Properties of crystals that contain titanium: density, formation energy and volume per atom

For 8 crystals that contain titanium, the density, formation energy and volume per atom were computed with MACE-MPA-0 using MACE 0.3.16, and the results are given in the table. No calculation is involved in the mean atomic mass, which is obtained from the formula of each crystal.

\begin{tabular}{lrrrr}
\hline
crystal & density (g/cm³) & formation energy (eV/atom) & mean atomic mass (u) & volume per atom (Å³) \\
\hline
TiS2 (I4\_1/amd) & 3.10 & -1.1386 & 37.33 & 19.98 \\
Ti2GeSnO8 (Immm) & 5.25 & -2.4687 & 34.59 & 10.93 \\
TiGe3As4O2 (P1) & 4.23 & -0.6005 & 59.74 & 23.46 \\
TiSi2GeO8 (Immm) & 4.65 & -2.5933 & 25.39 & 9.06 \\
TiNbAl4 (Amm2) & 4.32 & -0.4024 & 41.45 & 15.92 \\
Ti3C2 (P6\_3/mmc) & 4.42 & -0.7333 & 33.52 & 12.60 \\
ZrTiS4 (Cmmm) & 3.46 & -1.2768 & 44.56 & 21.37 \\
Ti2InC (P6\_3/mmc) & 6.05 & -0.7109 & 55.64 & 15.26 \\
\hline
\end{tabular}

In most cases, a crystal with a higher mean atomic mass than another also has the larger volume per atom of the two. The tendency does not hold for Ti2InC and TiS2: Ti2InC has the higher mean atomic mass of the two, 55.64 u against 37.33 u, but its volume per atom, 15.26 Å³, is smaller than that of TiS2, 19.98 Å³. Of the crystals listed, TiGe3As4O2 has the largest volume per atom, at 23.46 Å³, and TiSi2GeO8 has the smallest, at 9.06 Å³.